Calculated formation energy, mean nearest-neighbour distance and density for crystals of space group Fm-3m that contain gold

We ran PBEsol calculations in GPAW for 9 crystals of space group Fm-3m that contain gold. The table shows the resulting formation energy, mean nearest-neighbour distance and density.

```
crystal     formation energy (eV/atom)  mean nearest-neighbour distance (Å)  density (g/cm³)
AuW3                            0.5497                                2.756           19.275
AuBi3                           0.1550                                3.267           12.748
FeAu7                           0.1230                                2.876           17.695
NaAu3                          −0.0953                                2.855           14.227
K2AuBiI6                       −0.8860                                3.167            4.949
Rb2GaAuBr6                     −1.1359                                2.838            5.067
K2GaAuCl6                      −1.2477                                2.650            3.681
Rb2GaAuCl6                     −1.2817                                2.660            4.229
Cs2GaAuCl6                     −1.3190                                2.678            4.731
```

In this table, density and formation energy tend to rise together. An example against the trend: Cs2GaAuCl6 has a density of 4.731 g/cm³, K2GaAuCl6 one of 3.681 g/cm³. The formation energy of Cs2GaAuCl6 is −1.3190 eV/atom, which is lower than −1.2477 eV/atom for K2GaAuCl6. Of all entries, AuW3 has the highest formation energy, 0.5497 eV/atom. Cs2GaAuCl6 has the lowest one, −1.3190 eV/atom.